Calculated gap between filled and empty levels and maximum atomic spin moment for point defects in crystals that contain gallium

9 point defects in crystals that contain gallium with their gap between filled and empty levels and maximum atomic spin moment, calculated with PBE+D3(BJ) in SIESTA. The structures used had been relaxed with PBE.

| crystal | crystal structure | defect | gap between filled and empty levels (eV) | max. spin moment of an atom (μB) |
|---|---|---|---|---|
| GaInCdO4 | Imma | In vacancy, cell of 27 atoms | 0.000 | 0.451 |
| GaIn3N4 | P3m1 | Ga vacancy, cell of 31 atoms | 0.050 | 0.781 |
| MgGa4CdO8 | F-43m | Ga vacancy, cell of 27 atoms | 0.000 | 0.519 |
| GaAlN2 | Cm | N vacancy (site 5 of 6), cell of 35 atoms | 0.000 | 0.218 |
| Ga3SbAs2 | Imm2 | Sb-on-Ga antisite (next to 2 As and 2 Sb), cell of 30 atoms | 0.000 | 0.009 |
| GaN | wurtzite | Ga vacancy, cell of 35 atoms | 0.177 | 0.594 |
| AlGaIn2N4 | Pm | Ga vacancy, cell of 31 atoms | 0.071 | 0.578 |
| AlGaO3 | Cm | N-doped, cell of 30 atoms | 1.524 | 0.796 |
| GaP | zinc blende | H interstitial, cell of 33 atoms | 0.000 | 0.228 |

Gap between filled and empty levels and maximum atomic spin moment tend to rise together in this table. The Ga vacancy in GaN and the Ga vacancy in GaIn3N4 go against this. The Ga vacancy in GaN has the larger gap between filled and empty levels (0.177 eV against 0.050 eV) but a smaller maximum atomic spin moment (0.594 μB against 0.781 μB). Of all entries, N-doped AlGaO3 has the largest maximum atomic spin moment and the Sb-on-Ga antisite in Ga3SbAs2 the smallest maximum atomic spin moment, with 0.796 μB and 0.009 μB.